### Table of sheets that contain selenium with computed mean nearest-neighbour distance and energy above the bulk

Here we have 10 sheets that contain selenium. Their mean nearest-neighbour distance and energy above the bulk were computed with PET-MAD-S 1.6+D3(BJ), using UPET.

| crystal | form | mean nearest-neighbour distance (Å) | energy above the bulk (J/m²) |
|---|---|---|---|
| SnSe2 | 5 layers | 2.71 | 0.308 |
| Mo2Se3S | single layer | 2.46 | 0.433 |
| In2Se3 | single layer | 2.59 | 0.206 |
| AlSe | 2 layers | 2.45 | 0.262 |
| Sn4Se5S3 | 3 layers | 2.64 | 0.312 |
| Bi2TeSe2 | 3 layers | 2.93 | 0.346 |
| Ga3InSe4 | single layer | 2.48 | 0.296 |
| GeSnSe3S | single layer | 2.54 | 0.332 |
| WMo3Se7S | single layer | 2.49 | 0.451 |
| HfSe2 | 3 layers | 2.66 | 0.339 |

Knowing the mean nearest-neighbour distance of a crystal here tells you little about its energy above the bulk. At one end of the mean nearest-neighbour distance range we find Bi2TeSe2 with 2.93 Å, and at the other end AlSe with 2.45 Å.